Computed volume per atom and minimum direct gap for crystals of space group F-43m

The volume per atom and minimum direct gap shown here for 9 crystals of space group F-43m come from MS2 calculations run in GPAW.

```json
[
  {"crystal": "TiMnIrGe", "volume per atom (Å³)": 13.2, "minimum direct gap (eV)": 1.1},
  {"crystal": "HfMnIrGe", "volume per atom (Å³)": 14.5, "minimum direct gap (eV)": 0.4},
  {"crystal": "ZrMnIrGe", "volume per atom (Å³)": 14.7, "minimum direct gap (eV)": 1.0},
  {"crystal": "LiHfAlPd", "volume per atom (Å³)": 15.5, "minimum direct gap (eV)": 1.3},
  {"crystal": "LiZrAlPd", "volume per atom (Å³)": 15.8, "minimum direct gap (eV)": 1.1},
  {"crystal": "SiGeO4", "volume per atom (Å³)": 19.2, "minimum direct gap (eV)": 4.5},
  {"crystal": "TiSiO4", "volume per atom (Å³)": 20.8, "minimum direct gap (eV)": 4.7},
  {"crystal": "HfSiO4", "volume per atom (Å³)": 23.3, "minimum direct gap (eV)": 5.1},
  {"crystal": "ZrSiO4", "volume per atom (Å³)": 23.4, "minimum direct gap (eV)": 5.2}
]
```

The largest volume per atom in the table belongs to ZrSiO4, at 23.4 Å³, and the smallest volume per atom belongs to TiMnIrGe, at 13.2 Å³. On the whole, a larger volume per atom goes along with a larger minimum direct gap in this table. Compare ZrMnIrGe with TiMnIrGe. Although the volume per atom of ZrMnIrGe is larger (14.7 Å³ against 13.2 Å³), its minimum direct gap is smaller, at 1.0 eV against 1.1 eV.

Keep in mind that these results say nothing about whether each crystal can be made. Some are known only from calculations.